Using LDA in the unnamed plane-wave code, we calculated the density, minimum direct gap and mean nearest-neighbour distance of 7 crystals of space group P6_3mc, and the results are listed below. The mean atomic mass is not a calculated result. It follows directly from the formula.

\begin{tabular}{lrrrr}
\hline
crystal & density (g/cm³) & minimum direct gap (eV) & mean atomic mass (u) & mean nearest-neighbour distance (Å) \\
\hline
HfSiC2 & 7.55 & 0.95 & 57.6 & 1.931 \\
ZrSiC2 & 4.61 & 0.60 & 35.8 & 1.937 \\
H4NF & 1.07 & 6.37 & 6.2 & 1.148 \\
SiC & 3.28 & 2.82 & 20.0 & 1.874 \\
SnS2 & 4.65 & 1.25 & 60.9 & 2.559 \\
AlGa2N3 & 5.35 & 2.72 & 34.7 & 1.902 \\
TiSiC2 & 3.68 & 0.94 & 25.0 & 1.899 \\
\hline
\end{tabular}

Of all entries, SnS2 has the largest mean nearest-neighbour distance at 2.559 Å, and H4NF has the smallest mean nearest-neighbour distance at 1.148 Å. A larger mean nearest-neighbour distance mostly comes with a higher mean atomic mass in this table, though not in every case. Exceptions exist. Take ZrSiC2: its mean nearest-neighbour distance, 1.937 Å, is larger than that of HfSiC2, 1.931 Å. Yet its mean atomic mass, 35.8 u, is lower than that of HfSiC2, 57.6 u. LDA typically underestimates volumes slightly, and the densities are correspondingly a little too high.